Density and volume per atom across crystals of three elements

Using SevenNet with SevenNet-l3i5, the density and volume per atom were calculated for 18 crystals of three elements, and the results are collected below. The mean atomic mass requires no calculation beyond the formula and is given for reference.

| crystal | structure | density (g/cm³) | volume per atom (Å³) | mean atomic mass (u) |
|---|---|---|---|---|
| CsNaAu2 | P4/mmm | 7.287 | 31.3 | 137 |
| AlInSe3 | R-3c | 5.257 | 23.9 | 76 |
| AlInP2 | Ima2 | 3.596 | 23.5 | 51 |
| Lu3InN | Pm-3m | 10.547 | 20.6 | 131 |
| Cu3AuSn4 | P-3m1 | 8.798 | 20.3 | 108 |
| Hf4AlGa | I422 | 11.192 | 20.0 | 135 |
| Zn3SnS4 | Cmmm | 4.964 | 18.5 | 55 |
| BaBiO3 | Fm-3m | 7.538 | 17.4 | 79 |
| Fe2AsBr | P-6m2 | 6.656 | 16.6 | 67 |
| MgCd2O3 | Cm | 5.362 | 15.3 | 50 |
| Cu6SnSb | P4/mmm | 8.830 | 14.6 | 78 |
| YScN2 | C2/m | 5.084 | 13.2 | 40 |
| TaAgO3 | cubic perovskite | 8.745 | 12.8 | 67 |
| LaCuO3 | cubic perovskite | 7.160 | 11.6 | 50 |
| Fe3NiSi | P2_13 | 7.430 | 11.4 | 51 |
| MnFe2Ni9 | P4/mmm | 8.656 | 11.1 | 58 |
| MnCO3 | R-3c | 3.544 | 10.8 | 23 |
| Nb2CrN3 | Immm | 7.554 | 10.3 | 47 |

The largest volume per atom in the table belongs to CsNaAu2 (31.3 Å³). The smallest belongs to Nb2CrN3 (10.3 Å³). A larger volume per atom is, for the most part, accompanied by a higher mean atomic mass. The tendency does not hold for AlInP2 compared with Cu6SnSb. Although the volume per atom of AlInP2 is larger, 23.5 Å³ as opposed to 14.6 Å³, its mean atomic mass of 51 u is lower than the 78 u of Cu6SnSb. For the 3 crystals that contain indium, the volume per atom averages 22.7 Å³. The remaining crystals average 15.7 Å³.